Formation energy and maximum zone-centre phonon frequency without LO shift across crystals that contain titanium

This screening covered 8 crystals that contain titanium. Their formation energy and maximum zone-centre phonon frequency without LO shift were computed with MACE-MPA-0 in MACE and are collected in the table.

\begin{tabular}{lrrr}
\hline
crystal & structure & formation energy (eV/atom) & max. phonon at Γ, no LO shift (cm⁻¹) \\
\hline
TiFe2Pd & P4mm & -0.232 & 221 \\
TiVSi2 & Pmmm & -0.418 & 370 \\
TiWMoSi3 & Amm2 & -0.337 & 378 \\
TiTaN2 & R-3m & -1.395 & 499 \\
Ti3NbN4 & Cmmm & -1.579 & 585 \\
La2Ti2O7 & Fd-3m & -3.455 & 680 \\
Ba2HfTiO6 & Pmm2 & -3.373 & 705 \\
Sc2TiAlO6 & P4/mmm & -2.938 & 734 \\
\hline
\end{tabular}

Crystals with a higher maximum zone-centre phonon frequency without LO shift tend to have a lower formation energy, though not without exceptions. The rule does not hold for every pair. Although Sc2TiAlO6 has the higher maximum zone-centre phonon frequency without LO shift (734 cm⁻¹, compared with 680 cm⁻¹ for La2Ti2O7), its formation energy of -2.938 eV/atom is higher than the -3.455 eV/atom of La2Ti2O7. The formation energy ranges from -3.455 eV/atom for La2Ti2O7 to -0.232 eV/atom for TiFe2Pd.